Calculated maximum shift of a host atom, density of states near the Fermi level, outward shift of the neighbours and defect formation energy for point defects in crystals that contain silicon

PBEsol calculations in the unnamed plane-wave code gave the maximum shift of a host atom, density of states near the Fermi level, outward shift of the neighbours and defect formation energy listed here for 8 point defects in crystals that contain silicon.

| crystal | crystal structure | defect | max. shift of a host atom (Å) | DOS within 0.4 eV of the Fermi level (states/eV per atom) | mean outward shift of neighbours (Å) | defect formation energy (eV) |
|---|---|---|---|---|---|---|
| Si7C | C2/m | Si vacancy (site 5 of 7), cell of 31 atoms | 2.1 | 0.168 | -0.528 | 2.1 |
| Nb2WSi3C6 | P3m1 | C vacancy (site 5 of 6), cell of 47 atoms | 0.3 | 0.316 | -0.250 | 0.7 |
| W4Si5Ge3 | Amm2 | W vacancy (next to 6 Ge and 4 Si), cell of 23 atoms | 0.1 | 0.241 | -0.041 | 2.6 |
| BaMg2Zn2Si3 | P-4m2 | Si vacancy (5-fold site), cell of 31 atoms | 0.5 | 0.219 | -0.129 | 1.3 |
| TaW2Si6 | C2/m | Si vacancy (next to 5 Si and 5 W), cell of 26 atoms | 0.1 | 0.335 | -0.026 | 3.1 |
| NiRuSi | Pm | Ni vacancy (site 3 of 4), cell of 23 atoms | 0.2 | 0.705 | 0.001 | 1.5 |
| Rh3Si2 | P-3m1 | Rh vacancy (11-fold site), −1% biaxial strain in the (0001) plane, cell of 29 atoms | 0.2 | 0.268 | -0.059 | 1.1 |
| Si5C3 | P3m1 | Si-on-C antisite (site 2 of 3), cell of 32 atoms | 0.7 | 0.142 | 0.278 | 1.6 |

Averaged over the 3 crystals that contain carbon, the maximum shift of a host atom is 1.0 Å. For the others it is 0.2 Å. Crystals with a higher density of states near the Fermi level mostly have a smaller maximum shift of a host atom. Compare the C vacancy in Nb2WSi3C6 and the W vacancy in W4Si5Ge3: the density of states near the Fermi level of the C vacancy in Nb2WSi3C6 is higher (0.316 states/eV per atom against 0.241 states/eV per atom), but its maximum shift of a host atom is larger (0.3 Å against 0.1 Å).

Each defect is neutral, and its energy counts atoms as exchanged with the pure elements.